**On the densities of states near the Fermi level of crystals of space group R-3m**

The following table contains the densities of states near the Fermi level of 15 crystals of space group R-3m. These values were obtained by calculation with PBE, run in CP2K 2026.2. Before these calculations, the structures had been relaxed using r2SCAN. Unlike the other columns, the mean atomic mass was taken from the formula rather than calculated.

| crystal | mean atomic mass (u) | DOS within 0.2 eV of the Fermi level (states/eV per atom) |
|---|---|---|
| ZrSiS4 | 41.3 | 0.479 |
| ZrMoN2 | 53.8 | 0.520 |
| HfNbO4 | 55.9 | 0.968 |
| TaNb3C4 | 63.5 | 0.362 |
| HfTiSi2 | 70.6 | 0.248 |
| HfVSi2 | 71.4 | 0.839 |
| TaNb3P4 | 72.9 | 0.746 |
| HfNbSi2 | 81.9 | 0.570 |
| Cu3Pd3Sn2 | 93.4 | 0.305 |
| HfWC2 | 96.6 | 0.277 |
| NaPd4Sb2 | 98.9 | 0.508 |
| HfTaSi2 | 103.9 | 0.538 |
| GaInTe2 | 109.9 | 0.442 |
| Rh3Pb2Se2 | 125.9 | 0.485 |
| Rh3Pb2Te2 | 139.8 | 0.484 |

No clear relation between the density of states near the Fermi level and the mean atomic mass was apparent in this table. The crystals ZrSiS4 and Rh3Pb2Se2 had nearly the same density of states near the Fermi level (0.479 states/eV per atom and 0.485 states/eV per atom) but clearly different values of mean atomic mass (41.3 u and 125.9 u).